### Computed density of states near the Fermi level and net spin moment per atom for crystals that contain cobalt

The table brings together 10 crystals that contain cobalt and their density of states near the Fermi level and net spin moment per atom, every figure the result of a calculation with WC, run in SIESTA.

| crystal | structure | DOS within 0.2 eV of the Fermi level (states/eV per atom) | net moment per atom (μB) |
|---|---|---|---|
| FeCo3 | P4/mmm | 1.0 | 1.853 |
| CoCu | WC type | 1.0 | 0.782 |
| FeCo3 | Cu3Au type | 1.0 | 1.839 |
| CoCu2Sn | Heusler | 0.8 | 0.229 |
| Fe3CoB4 | Pm | 0.7 | 0.427 |
| FeCoB2 | Pmc2_1 | 0.6 | 0.261 |
| La2MnCoO6 | R-3 | 0.5 | 0.600 |
| Mn3CoB4 | Pm | 0.5 | 0.726 |
| Li2CoGeO4 | P2/m | 0.4 | 0.375 |
| Al2CoAg | P4/mmm | 0.3 | 0.132 |

As a loose trend, the net spin moment per atom is larger in those crystals whose density of states near the Fermi level is higher. The trend is not without exceptions. The density of states near the Fermi level of CoCu2Sn is higher than that of La2MnCoO6, 0.8 states/eV per atom compared with 0.5 states/eV per atom, but the net spin moment per atom of CoCu2Sn is smaller: 0.229 μB against 0.600 μB. The same thing happens with Fe3CoB4 and Mn3CoB4, whose densities of states near the Fermi level are 0.7 states/eV per atom and 0.5 states/eV per atom respectively. Despite the higher density of states near the Fermi level, Fe3CoB4 ends up with a net spin moment per atom of 0.427 μB, which is smaller than the 0.726 μB of Mn3CoB4. The 4 crystals that contain iron have a mean net spin moment per atom of 1.095 μB, against 0.474 μB for the rest.